For 7 crystals of space group F-43m, we compute the band gaps with LDA, using the unnamed code, and collect the results in the table below. The formula of each crystal fixes its mean atomic mass, so this column is not a result of the calculations.

```
crystal   mean atomic mass (u)  band gap (eV)
ZnSO4                       27            4.7
SrSO4                       31            3.7
MgSe                        52            2.5
ZnTe                        96            1.3
Ta8N9                       93            0.0
ZrCu5                       68            0.0
Nb4GaSe8                    83            0.0
```

Crystals with a higher mean atomic mass tend to have a smaller band gap. ZnTe does not follow this trend. Its mean atomic mass is higher than that of ZrCu5 (96 u against 68 u), but its band gap is larger (1.3 eV against 0.0 eV).